### Properties of crystals of space group P2_1/c: band gap on the k-point mesh, formation energy and maximum atomic spin moment

This table contains band gap on the k-point mesh, formation energy and maximum atomic spin moment of 7 crystals of space group P2_1/c, computed at the PBE+U level with VASP. Zero stands for any gap under 0.1 eV.

| crystal | gap on the k-point mesh (eV) | formation energy (eV/atom) | max. spin moment of an atom (μB) |
|---|---|---|---|
| K2Li4Mn2O5 | 1.1 | -1.794 | 4.43 |
| CoSeO3F | 1.3 | -1.456 | 3.11 |
| K4Na2Mn2O7 | 1.4 | -1.741 | 2.87 |
| K4Fe2O5 | 2.9 | -1.729 | 4.11 |
| Rb3CoO3 | 1.9 | -1.480 | 2.92 |
| K2CoO2 | 2.2 | -1.454 | 2.50 |
| LiFe3O2F6 | 2.6 | -2.500 | 4.35 |

The formation energy is highest for K2CoO2 and lowest for LiFe3O2F6, with values of -1.454 eV/atom and -2.500 eV/atom respectively. Crystals with a larger maximum atomic spin moment mostly have a lower formation energy. Not all crystals follow this pattern. For CoSeO3F, the maximum atomic spin moment is 3.11 μB and thus larger than the 2.87 μB of K4Na2Mn2O7, while the formation energy of CoSeO3F (-1.456 eV/atom) is higher than that of K4Na2Mn2O7 (-1.741 eV/atom). A mean formation energy of -1.463 eV/atom is found for the 3 crystals that contain cobalt. For the others, the mean is -1.941 eV/atom.